# Computed maximum zone-centre phonon frequency without LO shift, longitudinal speed of sound and formation energy, crystals of space group C2/m

Below are calculated values of maximum zone-centre phonon frequency without LO shift, longitudinal speed of sound and formation energy for 14 crystals of space group C2/m. All calculations used PET-OMat-S in UPET 0.3.1.

```
crystal   max. phonon at Γ, no LO shift (cm⁻¹)  longitudinal speed of sound (km/s)  formation energy (eV/atom)
Si5Pb                                   482.82                                 5.4                       0.196
Al8Ge3C3                                714.69                                 6.1                       0.135
Cu3Ir                                   242.52                                 4.5                       0.084
FeCo4                                   264.89                                 5.6                       0.019
V2Co3Cu3                                278.49                                 5.8                       0.005
CoNi4                                   278.83                                 6.0                      -0.004
FeMoB8                                  896.40                                10.3                      -0.111
AlCo2Ni                                 342.83                                 5.8                      -0.211
VW2Si6                                  420.37                                 7.0                      -0.368
WMo5N6                                  597.73                                 7.9                      -0.453
Pb3Se2S                                 193.45                                 3.2                      -0.557
Ti5MoC6                                 710.84                                 9.5                      -0.775
La4C2N5                                1100.61                                 5.8                      -1.099
Ca5SeS4                                 265.29                                 6.0                      -2.127
```

Sorting by longitudinal speed of sound shows a tendency: a higher longitudinal speed of sound is usually paired with a higher maximum zone-centre phonon frequency without LO shift. One exception is VW2Si6 against La4C2N5: VW2Si6 has the higher longitudinal speed of sound (7.0 km/s against 5.8 km/s), yet its maximum zone-centre phonon frequency without LO shift is lower (420.37 cm⁻¹ against 1100.61 cm⁻¹). The maximum zone-centre phonon frequency without LO shift is highest for La4C2N5, at 1100.61 cm⁻¹, and lowest for Pb3Se2S, at 193.45 cm⁻¹.